**Grüneisen parameter, elastic constant C11 and heat capacity at 300 K in a set of crystals of space group P6_3/mmc**

Listed below are 11 crystals of space group P6_3/mmc together with their Grüneisen parameter, elastic constant C11 and heat capacity at 300 K, as obtained from calculations with PBEsol in VASP.

```
crystal  Grüneisen parameter at 300 K  C11 (GPa)  isobaric heat capacity at 300 K (J/(K·mol of atoms))
La                              0.188         56                                                 25.84
Ca                              1.034         31                                                 25.65
Li2CuAs                         1.082        159                                                 22.53
K3Bi                            1.153         22                                                 25.39
AlInO3                          1.154        298                                                 18.34
KZnP                            1.250        124                                                 23.78
MoB2                            1.251        521                                                 16.01
ReB2                            1.371        667                                                 15.68
Rb3As                           1.416         20                                                 26.00
TiAlAg                          1.792        229                                                 24.18
ScOs2                           2.013        360                                                 24.63
```

Ordering the crystals by elastic constant C11 shows that the heat capacity at 300 K mostly runs the other way. Those with a higher elastic constant C11 usually have a lower heat capacity at 300 K. A counterexample is provided by ScOs2 and Li2CuAs. The former has the higher elastic constant C11, 360 GPa as opposed to 159 GPa, but the higher heat capacity at 300 K, 24.63 J/(K·mol of atoms) as opposed to 22.53 J/(K·mol of atoms). Of all crystals listed, Rb3As shows the highest heat capacity at 300 K (26.00 J/(K·mol of atoms)). At the other end of the range stands ReB2, with 15.68 J/(K·mol of atoms).